Calculations with PBEsol in the unnamed plane-wave code were carried out for 6 crystals of space group Fm-3m, and the resulting electron–phonon coupling constant, shear modulus, Poisson's ratio and volume per atom are collected in the table.

| crystal | electron–phonon coupling λ | shear modulus (GPa) | Poisson's ratio | volume per atom (Å³) |
|---|---|---|---|---|
| CuAu7 | 0.201 | 27 | 0.4248 | 16.430 |
| AlPt7 | 0.416 | 78 | 0.3690 | 14.829 |
| TiRh7 | 0.342 | 165 | 0.2528 | 13.590 |
| TiIr7 | 0.295 | 233 | 0.2326 | 14.053 |
| InPd7 | 0.243 | 55 | 0.3679 | 15.049 |
| AlPd7 | 0.280 | 62 | 0.3589 | 14.402 |

Where a crystal has a larger volume per atom than another, its Poisson's ratio is in most cases higher as well. Exceptions exist, such as TiIr7 compared with TiRh7. The volume per atom of TiIr7 (14.053 Å³) is larger than that of TiRh7 (13.590 Å³), but its Poisson's ratio (0.2326) is lower than 0.2528. In terms of volume per atom, CuAu7 comes out on top with 16.430 Å³, and TiRh7 at the bottom with 13.590 Å³.